# Calculated maximum shift of a host atom, gap between filled and empty levels, defect formation energy and outward shift of the neighbours for oxygen vacancies

This table holds the maximum shift of a host atom, gap between filled and empty levels, defect formation energy and outward shift of the neighbours of 10 oxygen vacancies. The numbers come from r2SCAN calculations run in the unnamed code.

| crystal | crystal structure | defect | max. shift of a host atom (Å) | gap between filled and empty levels (eV) | defect formation energy (eV) | mean outward shift of neighbours (Å) |
|---|---|---|---|---|---|---|
| MgZn2Cd3O6 | P3m1 | O vacancy (site 3 of 6), cell of 35 atoms | 0.48 | 0.104 | 3.6 | −0.098 |
| ZrHfTi2O8 | Cm | O vacancy (site 2 of 8), cell of 35 atoms | 0.13 | 0.429 | 6.0 | 0.007 |
| ZnHgO2 | P3m1 | O vacancy (4-fold site), cell of 35 atoms | 0.59 | 0.607 | 2.5 | −0.011 |
| ScTaO4 | P2/c | O vacancy (next to 2 Sc and 1 Ta), cell of 23 atoms | 0.06 | 1.223 | 7.1 | −0.020 |
| ScAlCu2O4 | P-3m1 | O vacancy (next to 3 Al and 1 Cu), cell of 31 atoms | 0.39 | 2.074 | 5.9 | −0.088 |
| SnO2 | P3_221 | O vacancy, cell of 26 atoms | 0.36 | 2.524 | 0.2 | −0.257 |
| In2SiGeO7 | Cm | O vacancy (site 2 of 5), cell of 32 atoms | 0.70 | 2.737 | 3.7 | −0.161 |
| NbPO5 | P4/nmm | O vacancy (next to 1 P), cell of 27 atoms | 0.27 | 2.773 | 4.9 | −0.266 |
| ScZn3AlO6 | R3m | O vacancy (site 2 of 6), cell of 32 atoms | 0.26 | 2.958 | 4.2 | −0.207 |
| Ca2GeO4 | P2_1/c | O vacancy (site 4 of 4), cell of 27 atoms | 0.40 | 3.476 | 3.9 | −0.378 |

The O vacancy in In2SiGeO7 has the largest maximum shift of a host atom in the table, with 0.70 Å. The O vacancy in ScTaO4 has the smallest maximum shift of a host atom, with 0.06 Å. Crystals with a higher defect formation energy tend to have a smaller maximum shift of a host atom. Not all crystals follow it. The O vacancy in In2SiGeO7 has a higher defect formation energy than the O vacancy in SnO2, 3.7 eV versus 0.2 eV. Its maximum shift of a host atom, however, is larger: 0.70 Å versus 0.36 Å. Compare the O vacancy in ZrHfTi2O8 and the O vacancy in ScAlCu2O4. The defect formation energy is nearly equal (6.0 eV and 5.9 eV). The maximum shift of a host atom, however, is 0.13 Å and 0.39 Å. The defects are neutral. Their energies are for atoms exchanged with the pure elements.